The maximum atomic spin moments of crystals of three elements

Calculations with PBE, performed in CP2K 2026.2, provide the maximum atomic spin moments of 8 crystals of three elements, which are shown in the table. The crystal structures were relaxed beforehand with a different method, PBEsol. While the other quantities were calculated, the mean atomic mass is obtained simply from the formula.

| crystal | structure | max. spin moment of an atom (μB) | mean atomic mass (u) |
|---|---|---|---|
| Sr2Ir2O5 | P4/mmm | 0.625 | 71.07 |
| Ni3WO6 | R3 | 1.524 | 45.59 |
| KCrO2 | C2/m | 2.956 | 30.77 |
| Fe2AsO5 | I4_1/amd | 3.904 | 33.33 |
| Mn3SnN | Pm-3m | 1.112 | 59.51 |
| Co3Ru2Mo | P3m1 | 1.348 | 79.15 |
| V2Ni9W | R3m | 0.000 | 67.83 |
| MnFeB2 | Pmc2_1 | 1.944 | 33.10 |

In general, the maximum atomic spin moment is smaller where the mean atomic mass is higher, with some exceptions. Not every pair follows this rule. With 79.15 u against 67.83 u, Co3Ru2Mo has a higher mean atomic mass than V2Ni9W, but its maximum atomic spin moment is larger: 1.348 μB compared with 0.000 μB. Among the crystals in the table, Fe2AsO5 has the largest maximum atomic spin moment, at 3.904 μB, and V2Ni9W the smallest, at 0.000 μB.